# Calculated volume per atom and formation energy of crystals that contain aluminium

VASP 6.6.1 was used with PBEsol to calculate the volume per atom and formation energy of the 13 crystals that contain aluminium tabulated below.

```
crystal        structure  volume per atom (Å³)  formation energy (eV/atom)
AlGa3In2Sb5As         Cm                29.513                     -0.0937
Al2In5SbAs6         Imm2                27.431                     -0.2168
Al2Ga2Sb3As           Cm                27.276                     -0.1657
Al4InSb4N            R3m                26.248                      0.0380
Al3InCd2Se8           C2                25.898                     -0.7100
Al3GaCd2S8            C2                22.090                     -0.9031
AlGaAsP           Pmc2_1                21.493                     -0.4179
LaAl4             I4/mmm                20.765                     -0.3417
AlIn2P2N            Imm2                19.558                     -0.2464
Al3Co               R-3m                14.031                     -0.1699
Al8CoNi4Ag          P2/m                13.446                     -0.5016
AlGaIn2O4           P312                12.225                     -1.8905
Al5BN6                R3                 9.606                     -1.3658
```

There is a broad tendency for a larger volume per atom to go with a higher formation energy. The trend does not hold for Al3InCd2Se8 and Al3Co. Although Al3InCd2Se8 has the larger volume per atom of the two (25.898 Å³ versus 14.031 Å³), its formation energy of -0.7100 eV/atom is lower than that of Al3Co (-0.1699 eV/atom). The values of formation energy span from -1.8905 eV/atom (AlGaIn2O4) up to 0.0380 eV/atom (Al4InSb4N).